For 10 crystals of space group P-4m2, the volume per atom and band gap were calculated with GPAW at the r2SCAN level. The results are given in the table.

| crystal | volume per atom (Å³) | band gap (eV) |
|---|---|---|
| B2AsN | 9.56 | 0.15 |
| WSiGe2 | 22.38 | 0.00 |
| Ca3LaGe8 | 23.79 | 0.00 |
| HfVO4 | 10.24 | 0.00 |
| AlInSbAs | 28.65 | 0.49 |
| MoSiC2 | 11.74 | 0.00 |
| GaInAs2 | 25.55 | 0.31 |
| AlCo2SiGe2 | 14.02 | 0.00 |
| CsKNa2Se2 | 36.21 | 2.00 |
| Mg4Te3Se | 31.75 | 2.80 |

A larger band gap is, in most cases, accompanied by a larger volume per atom. A departure from this tendency is seen for B2AsN and WSiGe2. Although the band gap of B2AsN (0.15 eV) is larger than that of WSiGe2 (0.00 eV), its volume per atom is smaller, at 9.56 Å³ against 22.38 Å³.